A table of films that contain titanium: mean nearest-neighbour distance and surface energy

Here are 15 films that contain titanium, each with its mean nearest-neighbour distance and surface energy as calculated using PET-MAD-S 1.6 in UPET 0.3.1.

| crystal | crystal structure | film | mean nearest-neighbour distance (Å) | surface energy (J/m²) |
|---|---|---|---|---|
| TiAl2(010) | Cmmm | 6.1 Å | 2.73 | 1.7 |
| TiW(010) | Cmmm | 6.8 Å | 2.68 | 2.7 |
| Ti2NbAl3(10-10) | P-3m1 | 7.8 Å | 2.65 | 2.1 |
| Ti2Ga(10-10) | P6_3/mmc | 7.7 Å | 2.62 | 2.3 |
| Ti2Mo3(100) | C2/m | 6.3 Å | 2.59 | 2.7 |
| TiCu(100) | P4/nmm | 10.9 Å | 2.56 | 2.3 |
| TiVGe2(100) | Immm | 7.1 Å | 2.55 | 1.7 |
| Ti4PdSi(11-20) | P-6m2 | 9.0 Å | 2.55 | 1.8 |
| ZrTiSi2(010) | P2_1/m | 7.3 Å | 2.50 | 2.0 |
| HfTiN(010) | Cmmm | 11.2 Å | 2.13 | 2.7 |
| KLaTiO4(100) | P4/nmm | 5.7 Å | 2.09 | 1.0 |
| Sr2ZrTiO6(100) | I4/m | 8.4 Å | 2.05 | 1.2 |
| TiWN(11-20) | P3m1 | 4.5 Å | 2.00 | 3.0 |
| Ti5C2N3(100) | C2/m | 4.4 Å | 1.95 | 4.4 |
| HfTiW2O8(010) | Cmmm | 3.4 Å | 1.93 | 1.5 |

Of all the crystals here, TiAl2(010) has the largest mean nearest-neighbour distance, at 2.73 Å, and HfTiW2O8(010) the smallest mean nearest-neighbour distance, at 1.93 Å. As far as this table goes, the surface energy and the mean nearest-neighbour distance seem to be unrelated.